### Point defects in crystals that contain hafnium: distance to the site's neighbours, change in volume per atom and density of states near the Fermi level

This table collects distance to the site's neighbours, change in volume per atom and density of states near the Fermi level for 14 point defects in crystals that contain hafnium, each calculated with PBEsol in VASP 6.6.1.

| crystal | crystal structure | defect | mean distance to neighbours (Å) | change in volume (%) | DOS within 0.4 eV of the Fermi level (states/eV per atom) |
|---|---|---|---|---|---|
| Zr4HfN5 | I4/mmm | 25% Ti | 2.22 | -3.575 | 0.358 |
| HfTi3Si4 | Pm | 6.25% Al | 2.64 | 0.772 | 0.403 |
| HfC | I4/mmm | F-doped, +1% biaxial strain in the (001) plane, cell of 32 atoms | 2.44 | 0.274 | 0.196 |
| ZrHfN2 | P-6m2 | 12.5% O, −1.2% biaxial strain in the (0001) plane | 2.29 | 0.326 | 0.286 |
| HfTiCN | R3m | 14.3% O | 2.27 | 0.227 | 0.297 |
| Hf4Co7Ge6 | Im-3m | Zn-doped, cell of 34 atoms | 2.56 | 1.941 | 0.536 |
| HfCu2P2 | P-3m1 | O-doped, cell of 30 atoms | 2.71 | 2.209 | 0.187 |
| HfTa2C3 | I4/mmm | 11.1% Zr | 2.27 | 0.143 | 0.297 |
| Zr2HfN3 | P-3m1 | Ta-doped, cell of 24 atoms | 2.23 | -1.090 | 0.335 |
| Hf3Ta2C5 | Immm | 20% B | 2.29 | 1.753 | 0.226 |
| HfCo2 | cubic Laves | Pt-doped, cell of 24 atoms | 2.49 | 2.332 | 1.275 |
| HfTi5N6 | P2/m | 20% Pb | 2.44 | 12.944 | 0.344 |
| Zr3Hf5N8 | P2/m | 6.25% C | 2.25 | 0.521 | 0.284 |
| Hf4CN3 | Cmmm | 25% Zr | 2.29 | 1.094 | 0.261 |

Crystals with a larger change in volume per atom mostly have a larger distance to the site's neighbours as well. The trend does not hold for HfTi5N6 with 20% Pb and HfTi3Si4 with 6.25% Al. Although the change in volume per atom of HfTi5N6 with 20% Pb is larger (12.944 % versus 0.772 %), its distance to the site's neighbours is smaller (2.44 Å versus 2.64 Å). Averaged over the 7 crystals that contain nitrogen, the distance to the site's neighbours is 2.28 Å. The remaining crystals average 2.49 Å.